Computed values of density of states near the Fermi level and work function for films that contain hafnium

The table below contains 8 films that contain hafnium, together with their density of states near the Fermi level and work function as calculated in GPAW with PBE.

```
crystal,crystal structure,film,DOS within 0.2 eV of the Fermi level (states/eV per atom),work function (eV)
Hf2PdSi3(001),–,"8 Å, Pd at the surface",0.6,4.782
Hf3NbN4(100),C2/m,5.2 Å,0.8,4.036
HfCo2WSi2(010),Pmc2_1,7.1 Å,0.9,3.892
HfTiN(010),Pmn2_1,10.4 Å,0.9,3.676
Hf2Ti3N5(110),–,"8 Å, Hf at the surface",0.5,3.642
HfC(110),rock salt,6.6 Å,0.3,3.299
Hf5CN4(001),I4/m,4.6 Å,0.5,2.753
HfTi2N3(110),I4/mmm,8.7 Å,0.5,2.468
```

As a general tendency, the work function is larger where the density of states near the Fermi level is higher. One exception concerns HfTiN(010) and Hf2PdSi3(001). The density of states near the Fermi level is higher for HfTiN(010) (0.9 states/eV per atom) than for Hf2PdSi3(001) (0.6 states/eV per atom), while the work function of HfTiN(010), at 3.676 eV, is smaller than that of Hf2PdSi3(001), at 4.782 eV.